The following table gathers calculated volume per atom and density for 15 crystals of space group I-42d. The calculations were performed in SevenNet at the SevenNet-l3i5 level. The column giving the mean atomic mass is derived from the formula, not from the calculations.

```json
[
  {"crystal": "GeSiC2", "volume per atom (Å³)": 11.33, "mean atomic mass (u)": 31, "density (g/cm³)": 4.6},
  {"crystal": "ZnBeS2", "volume per atom (Å³)": 17.07, "mean atomic mass (u)": 35, "density (g/cm³)": 3.4},
  {"crystal": "MgSiAs2", "volume per atom (Å³)": 24.10, "mean atomic mass (u)": 51, "density (g/cm³)": 3.5},
  {"crystal": "InAgS2", "volume per atom (Å³)": 25.29, "mean atomic mass (u)": 72, "density (g/cm³)": 4.7},
  {"crystal": "Mg2SiO4", "volume per atom (Å³)": 11.61, "mean atomic mass (u)": 20, "density (g/cm³)": 2.9},
  {"crystal": "CuGeP2", "volume per atom (Å³)": 19.15, "mean atomic mass (u)": 50, "density (g/cm³)": 4.3},
  {"crystal": "CdSnAs2", "volume per atom (Å³)": 29.49, "mean atomic mass (u)": 95, "density (g/cm³)": 5.4},
  {"crystal": "AlCuTe2", "volume per atom (Å³)": 27.98, "mean atomic mass (u)": 86, "density (g/cm³)": 5.1},
  {"crystal": "MgSiP2", "volume per atom (Å³)": 21.22, "mean atomic mass (u)": 29, "density (g/cm³)": 2.2},
  {"crystal": "MgSiN2", "volume per atom (Å³)": 10.80, "mean atomic mass (u)": 20, "density (g/cm³)": 3.1},
  {"crystal": "LiInTe2", "volume per atom (Å³)": 34.09, "mean atomic mass (u)": 94, "density (g/cm³)": 4.6},
  {"crystal": "BeSiAs2", "volume per atom (Å³)": 19.35, "mean atomic mass (u)": 47, "density (g/cm³)": 4.0},
  {"crystal": "CdGeAs2", "volume per atom (Å³)": 26.38, "mean atomic mass (u)": 84, "density (g/cm³)": 5.3},
  {"crystal": "CdSiAs2", "volume per atom (Å³)": 24.85, "mean atomic mass (u)": 73, "density (g/cm³)": 4.9},
  {"crystal": "SiSn3", "volume per atom (Å³)": 25.31, "mean atomic mass (u)": 96, "density (g/cm³)": 6.3}
]
```

Of the crystals in the table, LiInTe2 has the largest volume per atom, at 34.09 Å³, and MgSiN2 the smallest, at 10.80 Å³. In most cases, the crystal with the higher mean atomic mass of a given pair is also the one with the larger volume per atom.

The tendency does not hold for ZnBeS2 and MgSiP2. Although the mean atomic mass of ZnBeS2 is higher (35 u as against 29 u), its volume per atom of 17.07 Å³ is smaller than the 21.22 Å³ of MgSiP2. In the series MgSiN2 10.80 Å³, MgSiP2 21.22 Å³, MgSiAs2 24.10 Å³, only one element changes, moving down a group of the periodic table, and the volume per atom rises at each step. For the other crystals the mean volume per atom is 25.64 Å³, while for the 8 that contain silicon it is 18.57 Å³.